Crystals that contain aluminium: formation energy, bulk modulus and longitudinal speed of sound

This table collects calculated formation energy, bulk modulus and longitudinal speed of sound for 19 crystals that contain aluminium, obtained with PET-MAD-S 1.6+D3(BJ) in UPET.

```
crystal,structure,formation energy (eV/atom),bulk modulus (GPa),longitudinal speed of sound (km/s)
AlAuSeS,Cc,-0.73,33.6,3.1
InAlSb2,P-4m2,-0.20,47.9,3.9
AlCuTe2,P3m1,-0.32,52.9,3.9
AlGaAg2Se4,I-4,-0.62,56.4,3.8
AlGa3Sb3As,R3m,-0.28,56.9,4.4
AlGa3TlAs5,R3m,-0.34,62.3,4.4
Al3Ga3Sb3As2P,P31m,-0.35,63.6,4.9
Al3Ga3Sb3AsP2,P31m,-0.35,65.3,5.0
ZnAlBS4,I-4,-0.98,68.5,6.2
AlGa2As3,Cmc2_1,-0.48,69.5,5.1
ScAlGa2Se6,R3,-0.94,75.5,4.5
AlGaIn2S6,R3,-0.91,92.7,5.6
ScAl2F9,P4/mmm,-3.94,116.0,8.4
Al2PN,Pmc2_1,-0.98,135.2,9.1
Al4N3F3,C2,-2.22,146.5,8.7
YAlGa3In3N8,Pm,-0.67,157.9,6.4
AlGa2N3,P3m1,-1.04,197.6,8.2
Sc4AlIn3N8,Cm,-1.30,208.8,8.0
Sc5AlN6,C2/m,-2.14,212.4,10.0
```

The longitudinal speed of sound and the bulk modulus tend to rise together: a higher longitudinal speed of sound usually goes with a higher bulk modulus. Al2PN and Sc4AlIn3N8 break the pattern. The longitudinal speed of sound is 9.1 km/s for Al2PN and 8.0 km/s for Sc4AlIn3N8, yet the bulk modulus of Al2PN, 135.2 GPa, is lower than the 208.8 GPa of Sc4AlIn3N8. The comparison of ScAl2F9 and YAlGa3In3N8 gives one more exception. For ScAl2F9, the longitudinal speed of sound is 8.4 km/s and the bulk modulus is 116.0 GPa, while for YAlGa3In3N8 they are 6.4 km/s and 157.9 GPa, so here the higher longitudinal speed of sound comes with a bulk modulus that is lower. On average, the bulk modulus is 176.4 GPa for the 6 crystals that contain nitrogen and 66.2 GPa for the rest. The bulk modulus ranges from 33.6 GPa for AlAuSeS to 212.4 GPa for Sc5AlN6.